UPET calculations with PET-MAD-S 1.6 provided the density and mean nearest-neighbour distance of the 13 crystals of space group R3m that contain sulfur in the table. Unlike the other columns, the mean atomic mass is obtained directly from the formula and not from the calculations.

```
crystal	mean atomic mass (u)	density (g/cm³)	mean nearest-neighbour distance (Å)
MgZn2BeS4	36.5	3.19	2.2602
ZnAlAsS	49.8	3.87	2.3613
MgZn3PbS5	58.8	4.32	2.4043
MgSnSeS	63.5	4.66	2.7534
Cu3AsSe3S	66.8	5.39	2.3168
MgHgS2	72.3	4.92	2.4851
CdSnS2	73.8	4.18	2.5930
MgCdTeS	74.1	4.28	2.6033
Cd3PbS4	84.1	5.08	2.5757
Sn4Se7S	88.3	5.52	2.6801
CdPbS2	95.9	5.36	2.6356
HfSeS	96.5	6.55	2.5879
Cd3Hg2Se2S3	99.3	6.09	2.5751
```

The density ranges from 3.19 g/cm³ for MgZn2BeS4 to 6.55 g/cm³ for HfSeS. The table shows a tendency for the density to rise with the mean atomic mass. Contrary to this tendency, the density of CdSnS2 (4.18 g/cm³) is lower than that of MgSnSeS (4.66 g/cm³), even though the mean atomic mass of CdSnS2 (73.8 u) is higher than that of MgSnSeS (63.5 u). For CdSnS2, the heavier atoms are more than offset by a larger volume per atom, 29.3 Å³ compared with 22.6 Å³ for MgSnSeS, and CdSnS2 is consequently less dense than MgSnSeS. The 3 crystals that contain zinc have a mean density of 3.79 g/cm³, the others a mean of 5.20 g/cm³.